Calculated formation energies of crystals that contain germanium

This table reports calculated formation energies for 11 crystals that contain germanium. The calculations were made with r2SCAN in GPAW. The mean atomic mass follows directly from the formula and does not depend on the calculations.

```
crystal,mean atomic mass (u),formation energy (eV/atom)
SiGeO4 (P2_1),27,-2.292
ZrSiGe2O6 (Amm2),36,-2.267
Pd4Ir4Si7Ge (Pm),91,-0.624
Zr6GeBi2 (P-62m),115,-0.602
YGe2 (P6/mmm),78,-0.537
Ti4Si3Ge (Fmmm),44,-0.505
Ge2PbS3 (Immm),75,-0.299
Ba3Ge7Pb2 (C2/m),111,-0.246
Si3Ge5 (Pmm2),56,0.013
Si2Ge3Sn3 (Cm),79,0.155
SiGe (P1),50,0.206
```

The formation energy ranges from -2.292 eV/atom for SiGeO4 to 0.206 eV/atom for SiGe. I find no clear connection between the mean atomic mass and the formation energy of these crystals.